To get a feel for how such data can be read, we start from a table of 8 sheets that contain chlorine. Their minimum direct gap and effective electron mass were calculated with PBE+D3(BJ) in GPAW.

| crystal | form | minimum direct gap (eV) | electron mass (mₑ) |
|---|---|---|---|
| BiTeCl | 2 layers | 1.1 | 0.2 |
| MgCl2 | 3 layers | 5.8 | 0.4 |
| CdCl2 | 4 layers | 3.6 | 0.4 |
| Ga2Te2ICl | single layer | 1.8 | 0.4 |
| ZnCd2Cl6 | single layer | 4.0 | 0.5 |
| Cd2I3Cl | single layer | 2.3 | 0.5 |
| Al2Cu2Bi2S3Cl8 | single layer | 1.4 | 0.6 |
| CaClF | single layer | 3.7 | 0.9 |

Of all the crystals listed, MgCl2 has the largest minimum direct gap (5.8 eV) and BiTeCl the smallest (1.1 eV). For these crystals, the minimum direct gap varies without any clear link to the effective electron mass.